Worked example with point defects in crystals that contain chlorine and their change in volume per atom, gap between filled and empty levels and distance to the site's neighbours

For this exercise we took 16 point defects in crystals that contain chlorine and calculated their change in volume per atom, gap between filled and empty levels and distance to the site's neighbours with PBE+D3(BJ), using the unnamed plane-wave code. The results are in the table.

<table>
<tr><th>crystal</th><th>crystal structure</th><th>defect</th><th>change in volume (%)</th><th>gap between filled and empty levels (eV)</th><th>mean distance to neighbours (Å)</th></tr>
<tr><td>HfNCl</td><td>R-3m</td><td>25% O, +1.6% biaxial strain in the (0001) plane</td><td>-5.690</td><td>0.00</td><td>2.4277</td></tr>
<tr><td>CdCl2</td><td>P-4m2</td><td>Cu-doped, cell of 24 atoms</td><td>-2.218</td><td>0.31</td><td>2.2565</td></tr>
<tr><td>ZrPCl</td><td>P3m1</td><td>S-doped, +2.4% biaxial strain in the (0001) plane, cell of 27 atoms</td><td>-1.449</td><td>0.00</td><td>2.5884</td></tr>
<tr><td>Cd2BrCl3</td><td>P3m1</td><td>O-doped, cell of 24 atoms</td><td>-1.351</td><td>0.29</td><td>2.2882</td></tr>
<tr><td>Ti2BrN2Cl</td><td>Pmm2</td><td>S-doped, cell of 24 atoms</td><td>-0.924</td><td>0.00</td><td>2.4091</td></tr>
<tr><td>VBrCl</td><td>Cm</td><td>Se-doped, cell of 36 atoms</td><td>-0.618</td><td>0.05</td><td>2.4669</td></tr>
<tr><td>Zr2TiSnN4Cl4</td><td>Fmm2</td><td>Hf-doped, cell of 36 atoms</td><td>-0.097</td><td>1.32</td><td>2.1257</td></tr>
<tr><td>Ir2Br3Cl3</td><td>Pm</td><td>Se-doped, cell of 32 atoms</td><td>-0.006</td><td>0.47</td><td>2.3848</td></tr>
<tr><td>HfTiCl8</td><td>P2</td><td>Se-doped, cell of 30 atoms</td><td>0.143</td><td>0.75</td><td>2.6571</td></tr>
<tr><td>SbI3Cl8</td><td>P-1</td><td>Se-doped, cell of 36 atoms</td><td>0.245</td><td>0.39</td><td>2.4842</td></tr>
<tr><td>Al2PBrCl2</td><td>P2/m</td><td>Ti-doped, cell of 24 atoms</td><td>0.327</td><td>0.36</td><td>2.4161</td></tr>
<tr><td>CaMgCl4</td><td>C2/m</td><td>Se-doped, cell of 36 atoms</td><td>0.592</td><td>0.58</td><td>2.7458</td></tr>
<tr><td>CaCl2</td><td>R-3m</td><td>Br-doped, cell of 48 atoms</td><td>0.598</td><td>5.09</td><td>2.8851</td></tr>
<tr><td>MgZnCl4</td><td>C2/m</td><td>In-doped, +1.6% biaxial strain in the (100) plane, cell of 36 atoms</td><td>0.808</td><td>0.25</td><td>2.7270</td></tr>
<tr><td>CuHClF</td><td>R3m</td><td>Zn-doped, −1% biaxial strain in the (0001) plane, cell of 32 atoms</td><td>1.194</td><td>0.00</td><td>2.5717</td></tr>
<tr><td>ScCl3</td><td>R-3</td><td>Te-doped, +1.5% biaxial strain in the (0001) plane, cell of 32 atoms</td><td>1.402</td><td>0.77</td><td>2.8739</td></tr>
</table>

When we sorted the crystals by distance to the site's neighbours, the change in volume per atom mostly rose along with it: where the distance to the site's neighbours was larger, the change in volume per atom was usually larger too. The trend did not hold for every pair. HfNCl with 25% O had the larger distance to the site's neighbours (2.4277 Å against 2.1257 Å), yet its change in volume per atom (-5.690 %) was smaller than that of Hf-doped Zr2TiSnN4Cl4 (-0.097 %). Two crystals with nearly equal distance to the site's neighbours were HfNCl with 25% O and Ti-doped Al2PBrCl2 (2.4277 Å and 2.4161 Å). Even so, the change in volume per atom of HfNCl with 25% O was -5.690 % and that of Ti-doped Al2PBrCl2 was 0.327 %.